The following table holds results for 10 films that contain platinum, namely their density of states near the Fermi level and work function. These were computed with LDA in GPAW. The calculations start from structures that were relaxed earlier with PBEsol.

| crystal | crystal structure | film | DOS within 0.2 eV of the Fermi level (states/eV per atom) | work function (eV) |
|---|---|---|---|---|
| YCdPt(110) | – | 8 Å, Cd at the surface | 0.65 | 4.089 |
| ZrPtSi2(100) | Pmn2_1 | 8.1 Å | 0.37 | 4.394 |
| MgInPtSi(10-10) | – | 7 Å, In at the surface | 0.43 | 4.542 |
| Li2Pt3B(001) | P4_332 | 10.1 Å | 0.27 | 4.590 |
| AlGaPt2(110) | – | 9 Å, Ga at the surface | 0.44 | 4.967 |
| Hf2PtSi3(001) | – | 8 Å, Pt at the surface | 0.71 | 5.045 |
| Pt2SiGe(100) | Pmn2_1 | 7.3 Å | 0.40 | 5.054 |
| TiPtSiGe(100) | – | 7 Å, Pt at the surface | 0.72 | 5.118 |
| FePt(110) | P4/mmm | 3.8 Å | 1.01 | 5.374 |
| PtIr4(110) | I4/m | 8.6 Å | 1.18 | 5.517 |

In this table, a larger work function mostly goes along with a higher density of states near the Fermi level. YCdPt(110) and Li2Pt3B(001) are one counterexample. The work function of Li2Pt3B(001) (4.590 eV) is larger than that of YCdPt(110) (4.089 eV), but the density of states near the Fermi level of Li2Pt3B(001) (0.27 states/eV per atom) is lower than that of YCdPt(110) (0.65 states/eV per atom). The density of states near the Fermi level ranges from 0.27 states/eV per atom for Li2Pt3B(001) to 1.18 states/eV per atom for PtIr4(110).